The table lists effective electron mass and formation energy for 8 crystals of four elements, calculated with LDA in Quantum ESPRESSO.

| crystal | electron mass (mₑ) | formation energy (eV/atom) |
|---|---|---|
| AlIn4As2P3 (R3m) | 0.04 | -0.25 |
| BeGaAgS3 (P-1) | 0.22 | -0.66 |
| Mg2CdHg2S5 (I-4m2) | 0.12 | -0.83 |
| Al2Ga3InN6 (Cm) | 0.22 | -0.97 |
| TaPb2BiO6 (Fm-3m) | 0.31 | -1.89 |
| Mg2HfTiO6 (Fm-3m) | 0.28 | -2.89 |
| NaLiTa2O6 (R3) | 2.42 | -2.95 |
| BaSr2Ti3O9 (P-3m1) | 0.53 | -3.55 |

Of all entries, AlIn4As2P3 has the highest formation energy, -0.25 eV/atom, and BaSr2Ti3O9 the lowest formation energy, -3.55 eV/atom. A larger effective electron mass generally goes with a lower formation energy here, though not in every case. Compare BeGaAgS3 and Mg2CdHg2S5. BeGaAgS3 has a larger effective electron mass (0.22 mₑ vs 0.12 mₑ), but its formation energy is higher: -0.66 eV/atom vs -0.83 eV/atom.